Table contents: elastic constant C11 and Young's modulus of 15 crystals of space group R-3m, from PET-OMat-S calculations performed with UPET 0.3.1.

```
crystal     C11 (GPa)  Young's modulus (GPa)
Li6ZnAg            42                     19
Mg                 55                     44
CaPbTe2            62                     53
SrGaAg2            87                     44
LuTaP2Cl2          97                     46
Sc2TeSe           107                     86
Li2MgMnPd4        153                     92
Li2Zn4NiPt        167                     87
LaMg2Pd9          175                     80
ZrHfV2H8          188                     81
Li2ScVRh4         208                    139
NiIr3Si8          209                     98
Zr5Al2C3          266                    224
Sc5Al2N7          408                    354
SiC4              603                    591
```

- The elastic constant C11 of SiC4, 603 GPa, is the maximum of the set. The minimum, 42 GPa, belongs to Li6ZnAg.
- Crystals with a higher Young's modulus tend to have a higher elastic constant C11.
- For Li2MgMnPd4 and ZrHfV2H8 the trend does not hold: Li2MgMnPd4 has the higher Young's modulus (92 GPa, 81 GPa for ZrHfV2H8), and its elastic constant C11 of 153 GPa is lower than the 188 GPa of ZrHfV2H8.

The synthesisability of these crystals is outside the scope of such calculations. Some have not been prepared and are known only theoretically.